Using VASP 6.6.1 at the PBEsol level, the c-axis product of resistivity and mean free path, volume per atom and Drude plasma energy were obtained for 6 crystals of space group P-6m2. They are listed below.

```
crystal,c-axis product of resistivity and mean free path (×10⁻¹⁶ Ω m²),volume per atom (Å³),Drude plasma energy (eV)
RuOs,4.452,13.627,8.418
Cu5Sn,9.415,13.900,7.723
Ni2SnBi,15.900,17.714,6.001
FeCo2Pt,12.407,12.080,5.348
AlRh3,12.615,13.583,5.284
Fe2CoNi,8.870,10.572,5.217
```

Of all the entries, Ni2SnBi has the largest volume per atom, at 17.714 Å³. The smallest is that of Fe2CoNi, at 10.572 Å³. On the whole, the volume per atom is larger where the Drude plasma energy is higher.

Compare RuOs with Ni2SnBi: the Drude plasma energy is 8.418 eV and 6.001 eV respectively, so RuOs has the higher Drude plasma energy, yet its volume per atom is smaller (13.627 Å³ against 17.714 Å³). AlRh3 and Fe2CoNi have nearly the same Drude plasma energy (5.284 eV and 5.217 eV) but clearly different volumes per atom (13.583 Å³ and 10.572 Å³).